## Density and volume per atom of crystals that contain aluminium

For 19 crystals that contain aluminium, the density and volume per atom were calculated with PBE using VASP 6.6.1, and the results are given below. The mean atomic mass was not a result of the calculations. It followed directly from the formula.

```
crystal   structure  density (g/cm³)  volume per atom (Å³)  mean atomic mass (u)
TaAl      rock salt              9.4                  18.4                103.97
Ta2AlF3      P6/mmm              9.0                  13.7                 74.31
TaAl2N3      Cmc2_1              6.4                  12.0                 46.16
TaAlO4         C2/m              6.2                  12.1                 45.32
AlIn2Sb3       R-3m              6.1                  28.1                103.65
Ga3AlN4       I-42m              5.3                  11.5                 36.52
AlGa3Sb4      I-42m              5.0                  30.0                 90.40
AlGa3Sb4      P-43m              5.0                  30.1                 90.40
Al2As3         R-3m              4.8                  19.4                 55.75
KLu2Al3      P6/mmm              4.7                  27.6                 78.33
Al3BAs4       I-42m              3.9                  20.9                 48.93
Al4Ni         P-3m1              3.7                  15.0                 33.32
Al2GaP3       P-3m1              3.4                  17.8                 36.10
Al4BSbP2      I-42m              3.0                  20.9                 37.81
Al2GaP3      P6_3mc              2.9                  20.8                 36.10
Al3C         P6_322              2.9                  13.5                 23.24
Al3S4I           Pm              2.7                  26.1                 42.01
Al3N      ReO3 type              2.5                  16.1                 23.74
ScAl4        P6/mmm              2.4                  20.8                 30.58
```

The calculated density was highest for TaAl (9.4 g/cm³) and lowest for ScAl4 (2.4 g/cm³). Crystals with a higher mean atomic mass mostly had a higher density as well. Against this tendency, the density of KLu2Al3 (4.7 g/cm³) was lower than that of TaAlO4 (6.2 g/cm³), even though its mean atomic mass was higher (78.33 u against 45.32 u). The lower density of KLu2Al3 compared with TaAlO4, despite its heavier atoms, came from its larger volume per atom: 27.6 Å³ against 12.1 Å³. Of the entries, 4 contain tantalum. Their mean density was 7.8 g/cm³, compared with 3.9 g/cm³ for the others. Although TaAl and AlIn2Sb3 were nearly matched in mean atomic mass (103.97 u against 103.65 u), the density came out at 9.4 g/cm³ for TaAl and 6.1 g/cm³ for AlIn2Sb3.